**Densities of states near the Fermi level computed for a set of crystals that contain carbon**

The table lists densities of states near the Fermi level for 10 crystals that contain carbon, calculated with WC in PySCF. Structural relaxation was carried out in advance with PBEsol, and the values were calculated for those structures. The mean atomic mass in the table comes from the formula of each crystal rather than from the calculations.

| crystal | structure | DOS within 0.2 eV of the Fermi level (states/eV per atom) | mean atomic mass (u) |
|---|---|---|---|
| Si2GeC | Pm | 0.07 | 35.20 |
| HfC | rock salt | 0.13 | 95.25 |
| TiC | rock salt | 0.15 | 29.94 |
| ZrC | rock salt | 0.15 | 51.62 |
| ZrHfCN | P4/mmm | 0.23 | 73.93 |
| Ta2C | CdI2 type | 0.23 | 124.64 |
| HfTiCN | P4/mmm | 0.28 | 63.09 |
| HfTaCN | P4/mmm | 0.31 | 96.36 |
| TaSiC2 | P6_3mc | 0.34 | 58.26 |
| MoSiC2 | P-4m2 | 0.67 | 37.01 |

In this table, density of states near the Fermi level and mean atomic mass show no clear relation to each other.

The calculations describe the crystals as given, but they cannot show whether each one can be made, and some have so far existed only on paper.